**Calculated distance to the site's neighbours and density of states near the Fermi level of point defects in crystals that contain titanium**

Listed are 9 point defects in crystals that contain titanium together with their distance to the site's neighbours and density of states near the Fermi level. The values were calculated in VASP 6.6.1 with PBEsol.

```
crystal,crystal structure,defect,mean distance to neighbours (Å),DOS within 0.4 eV of the Fermi level (states/eV per atom)
Ti2AlN,P6_3/mmc,25% Ga,2.863,0.44
Ti2Al9W,P4/mmm,"Ge-doped, cell of 24 atoms",2.810,0.61
TiTaAl6,P4/mmm,"W-doped, cell of 32 atoms",2.799,0.29
TiNiSi4,R-3m,"Pd-doped, cell of 24 atoms",2.438,0.36
Ti4WC5,R-3m,8.33% Ag,2.266,0.34
ScTiC2,R-3m,14.3% Hf,2.265,0.38
Ti3GeC2,P6_3/mmc,5.56% Zr,2.202,0.30
Hf2Ti2VN5,I4mm,20% C,2.180,0.50
LiTiO2,R-3m,"Al-doped, cell of 28 atoms",1.926,0.34
```

Comparing the distance to the site's neighbours with the density of states near the Fermi level across the table reveals no evident trend. The distance to the site's neighbours hardly distinguishes Ge-doped Ti2Al9W (2.810 Å) from W-doped TiTaAl6 (2.799 Å), whereas the density of states near the Fermi level does, being 0.61 states/eV per atom for the former and 0.29 states/eV per atom for the latter. With 2.863 Å, Ti2AlN with 25% Ga shows the largest distance to the site's neighbours of the set, while Al-doped LiTiO2, with 1.926 Å, shows the smallest.